For 7 crystals of space group I4/mmm, the table gives the volume per atom and density of states near the Fermi level. These values come from calculations with optB86b-vdW, carried out in VASP.

```json
[
  {"crystal": "In", "volume per atom (Å³)": 26.548, "DOS within 0.2 eV of the Fermi level (states/eV per atom)": 0.44},
  {"crystal": "BaAg2As2", "volume per atom (Å³)": 23.268, "DOS within 0.2 eV of the Fermi level (states/eV per atom)": 0.39},
  {"crystal": "Th2BiN2", "volume per atom (Å³)": 22.996, "DOS within 0.2 eV of the Fermi level (states/eV per atom)": 0.17},
  {"crystal": "BaPd2As2", "volume per atom (Å³)": 21.179, "DOS within 0.2 eV of the Fermi level (states/eV per atom)": 0.44},
  {"crystal": "Si2Sn", "volume per atom (Å³)": 19.587, "DOS within 0.2 eV of the Fermi level (states/eV per atom)": 0.47},
  {"crystal": "TiGe2", "volume per atom (Å³)": 16.095, "DOS within 0.2 eV of the Fermi level (states/eV per atom)": 0.91},
  {"crystal": "AgPt3", "volume per atom (Å³)": 15.682, "DOS within 0.2 eV of the Fermi level (states/eV per atom)": 1.33}
]
```

There is an inverse tendency here: a larger volume per atom usually comes with a lower density of states near the Fermi level. In does not fit this tendency: its volume per atom is larger than that of Th2BiN2 (26.548 Å³ against 22.996 Å³), yet its density of states near the Fermi level is higher (0.44 states/eV per atom against 0.17 states/eV per atom). The largest volume per atom in the table belongs to In, at 26.548 Å³, and the smallest to AgPt3, at 15.682 Å³.